The table below lists the maximum gap near the Fermi level, defect formation energy and maximum shift of a host atom of 11 point defects in crystals that contain aluminium, calculated at the PBEsol level with VASP 6.6.1.

| crystal | crystal structure | defect | max. gap near the Fermi level (eV) | defect formation energy (eV) | max. shift of a host atom (Å) |
|---|---|---|---|---|---|
| GaAlN2 | C222 | Ga-on-Al antisite, −1.5% biaxial strain in the (110) plane, cell of 32 atoms | 2.751 | 1.8 | 0.05 |
| Sc2AlGaO6 | R3 | O vacancy (site 2 of 2), cell of 39 atoms | 2.652 | 5.5 | 0.55 |
| GaAl3N4 | Cm | N vacancy (site 1 of 4), −2.25% biaxial strain in the (001) plane, cell of 31 atoms | 2.377 | 5.7 | 0.11 |
| Sr2AlSbO6 | Fm-3m | Sr vacancy, cell of 39 atoms | 2.177 | 8.7 | 0.10 |
| Al2Se3 | Cc | Se vacancy (site 2 of 3), cell of 29 atoms | 1.469 | 1.9 | 1.19 |
| Al4C3 | R-3m | C vacancy (5-fold site), +1.5% biaxial strain in the (0001) plane, cell of 48 atoms | 1.252 | 2.6 | 0.21 |
| AlAs | wurtzite | Cu interstitial, cell of 37 atoms | 0.799 | 1.8 | 0.07 |
| Al3InSb4 | P-43m | H interstitial, cell of 33 atoms | 0.719 | 1.2 | 0.96 |
| AlIn2N3 | Imm2 | H interstitial, cell of 31 atoms | 0.492 | 1.1 | 0.17 |
| Al2GaSb3 | P3m1 | Ga-on-Al antisite (site 2 of 2), cell of 24 atoms | 0.440 | 0.0 | 0.02 |
| AlGaSbP | Pmm2 | P-on-Ga antisite, cell of 32 atoms | 0.223 | 1.6 | 0.21 |

The defect formation energy ranges from 0.0 eV for the Ga-on-Al antisite in Al2GaSb3 to 8.7 eV for the Sr vacancy in Sr2AlSbO6. The data suggest that the defect formation energy is generally higher for crystals with a larger maximum gap near the Fermi level. Compare the Ga-on-Al antisite in GaAlN2 with the Sr vacancy in Sr2AlSbO6: maximum gap near the Fermi level 2.751 eV against 2.177 eV, defect formation energy 1.8 eV against 8.7 eV. Here the larger maximum gap near the Fermi level comes with a lower defect formation energy, contrary to the tendency.

Defect energies are given for neutral defects, with atoms exchanged with the pure elements.